Calculated mean nearest-neighbour distance, Young's modulus and Poisson's ratio of crystals that contain sodium

Below are 11 crystals that contain sodium with their mean nearest-neighbour distance, Young's modulus and Poisson's ratio, each calculated in Quantum ESPRESSO 7.5 using PBEsol.

```
crystal,mean nearest-neighbour distance (Å),Young's modulus (GPa),Poisson's ratio
Na3Li (Fm-3m),3.48,8.38,0.34
KNaI2 (P4/mmm),3.37,18.53,0.28
NaLi3 (Fm-3m),3.16,10.15,0.35
Na4I3Br (Pm-3m),3.15,24.39,0.27
NaGe3 (Cu3Au type),2.99,50.06,0.35
Cs3NaF4 (Pm-3m),2.89,31.04,0.31
NaPt2 (cubic Laves),2.79,197.89,0.27
Na3YIn2S6 (C2/m),2.70,73.31,0.25
KNaH2 (P4/mmm),2.62,33.68,0.20
NaLi3S2 (Pn-3m),2.57,51.60,0.27
Na2Be3S4 (P-6m2),2.21,49.16,0.29
```

Sorting by Young's modulus roughly reverses the order by mean nearest-neighbour distance: the higher the Young's modulus, the smaller the mean nearest-neighbour distance, on the whole. Not every pair follows the rule. The Young's modulus of NaPt2 is higher than that of Na2Be3S4, 197.89 GPa against 49.16 GPa, yet its mean nearest-neighbour distance, 2.79 Å, is larger than that of Na2Be3S4, 2.21 Å. The crystals NaGe3 and Na2Be3S4 have nearly the same Young's modulus, 50.06 GPa and 49.16 GPa, but clearly different mean nearest-neighbour distances, 2.99 Å and 2.21 Å. The mean nearest-neighbour distance is largest for Na3Li, at 3.48 Å, and smallest for Na2Be3S4, at 2.21 Å.